Using SIESTA 5.4.2 with WC, we obtained the effective hole masses of 7 crystals that contain carbon, listed in the table below. Before these calculations, all structures were relaxed with a different method, PBEsol. The mean atomic mass is not a result of the calculations. It follows directly from the formula.

```
crystal,hole mass (mₑ),mean atomic mass (u)
SiCO4 (P2_1),2.5,17
Na3AlSeC (Ima2),1.6,31
VGaC2 (P6_3mc),0.8,36
SiC (P6_3mc),0.6,20
SiC (R3m),0.6,20
Cs4PdPtC4 (P-3m1),0.5,88
SiGe5C6 (P31m),0.4,39
```

At the top of the effective hole mass range stands SiCO4 with 2.5 mₑ. At the bottom stands SiGe5C6 with 0.4 mₑ. The table shows a tendency for the mean atomic mass to drop as the effective hole mass rises. Na3AlSeC and SiC (P6_3mc) go against this tendency. Na3AlSeC has the larger effective hole mass (1.6 mₑ against 0.6 mₑ), yet its mean atomic mass, 31 u, is higher than that of SiC (P6_3mc), 20 u.